Crystals that contain cadmium: effective hole mass and density

The table below lists effective hole mass and density for 19 crystals that contain cadmium, calculated with PBE in VASP.

```
crystal,structure,hole mass (mₑ),density (g/cm³)
Cd3HgSe2S2,Pm,0.1,5.6
Zn2Cd2HgSe3S2,Cm,0.2,5.5
Cd4TeSe2S,Cm,0.2,5.2
CdTe,wurtzite,0.2,5.5
Zn3CdTe2SeS,Cm,0.2,5.2
Mg2CdHgTe4,Cm,0.2,5.1
MgZn3CdTe5,R3m,0.2,5.1
Mg3Cd5Te8,Cm,0.3,4.8
Mg3Cd3Te5Se,P3m1,0.3,4.6
Cd4SeS3,P3m1,0.3,4.8
MgZn4Cd3Se3S5,Cm,0.4,4.4
Mg3Cd3SeS5,P3m1,0.5,3.6
Mg2ZnCdO4,I4/mmm,0.7,5.5
CsCdIF2,Pmmm,0.7,4.9
CdPb6Te5Se2,R3m,0.8,5.9
MgCd2SnS4,Pmm2,0.9,3.5
HfCdO3,C2/m,1.4,8.0
HfTiCd2O6,R3,1.5,7.0
ZnCdP2O7,C2,1.7,4.4
```

Among these crystals the density is highest for HfCdO3 (8.0 g/cm³) and lowest for MgCd2SnS4 (3.5 g/cm³). In this table the effective hole mass and the density show no clear relation. The 4 crystals that contain oxygen have a mean density of 6.2 g/cm³. The others have a mean of 4.9 g/cm³.